Computed electron affinity, ionisation energy and minimum direct gap of films that contain germanium

The table lists electron affinity, ionisation energy and minimum direct gap for 6 films that contain germanium. All values were calculated with WC in SIESTA. The calculations start from structures already relaxed with r2SCAN.

| crystal | crystal structure | film | electron affinity (eV) | ionisation energy (eV) | minimum direct gap (eV) |
|---|---|---|---|---|---|
| ZrGeO4(001) | I4_1/a | 10.5 Å | 3.6 | 7.3 | 3.78 |
| Ge3Sn(11-20) | P3m1 | 4.2 Å, H-capped | 2.6 | 5.3 | 3.01 |
| Ge2TeSe(010) | Cm | 12.1 Å | 4.1 | 4.9 | 0.98 |
| Sc2Ge2Te4Se(010) | Cm | 8.6 Å | 3.9 | 4.8 | 1.15 |
| GeSn4Te4Se(11-20) | R3m | 8.7 Å | 3.9 | 4.7 | 0.88 |
| Ge2Sb2Te5(010) | Cm | 6.0 Å | 3.8 | 4.6 | 0.81 |

The minimum direct gap is largest for ZrGeO4(001) and smallest for Ge2Sb2Te5(010), at 3.78 eV and 0.81 eV respectively. Crystals with a higher ionisation energy mostly have a larger minimum direct gap as well. The trend does not hold for Ge2TeSe(010) and Sc2Ge2Te4Se(010). Although the ionisation energy of Ge2TeSe(010) is higher (4.9 eV versus 4.8 eV), its minimum direct gap is smaller (0.98 eV versus 1.15 eV). The mean minimum direct gap is 1.00 eV among the 3 crystals that contain selenium and 2.53 eV among the others.